## Crystals of space group I4_1md that contain silicon: lattice parameter a and density

Below are calculated values of lattice parameter a and density for 10 crystals of space group I4_1md that contain silicon. The calculations used LDA in VASP. Mean atomic masses are taken from the formulas.

```
crystal,a (Å),mean atomic mass (u),density (g/cm³)
LaNiSi,4.116,75.2,6.48
LaTiSi,4.202,71.6,5.28
LaPtSi,4.212,120.7,9.43
LaAlSi,4.244,64.7,4.92
LaMgSi,4.335,63.8,4.39
W2Si3Ge,4.553,87.4,10.67
TiMoSi,4.885,57.3,6.15
SiGeO4,6.044,27.5,5.39
SnSiO4,6.322,35.1,5.94
HfSiO4,6.330,45.1,7.55
```

- A larger lattice parameter a usually goes with a lower mean atomic mass here. This is a tendency, not a strict rule.
- LaPtSi has a larger lattice parameter a than LaNiSi, at 4.212 Å against 4.116 Å. Yet its mean atomic mass is higher, at 120.7 u against 75.2 u.
- Likewise, W2Si3Ge has a larger lattice parameter a than LaTiSi, at 4.553 Å compared with 4.202 Å. Its mean atomic mass of 87.4 u is nevertheless higher than the 71.6 u of LaTiSi.
- The 3 crystals that contain oxygen have a mean lattice parameter a of 6.232 Å. The others have a mean of 4.364 Å.
- The largest lattice parameter a here is 6.330 Å, for HfSiO4. The smallest is 4.116 Å, for LaNiSi.